# Crystals of two elements and their band gaps

This table gives band gaps for 6 crystals of two elements. The values are not measured. They were calculated with LDA (VWN), using FLEUR. The structures used here are not relaxed with the same method. They were relaxed earlier with r2SCAN. Only the mean atomic mass does not come from the calculations. It is computed from the formula.

```
crystal  structure  mean atomic mass (u)  band gap (eV)
TiO2      I4_1/amd                  26.6           2.03
AlB2        P6/mmm                  16.2           0.00
Li3Bi        Fm-3m                  57.4           0.43
CdCl2       rutile                  61.1           2.11
ZrNb2        P-6m2                  92.3           0.00
ZnTe     rock salt                  96.5           0.00
```

For these crystals, the band gap and the mean atomic mass are not related in any obvious way.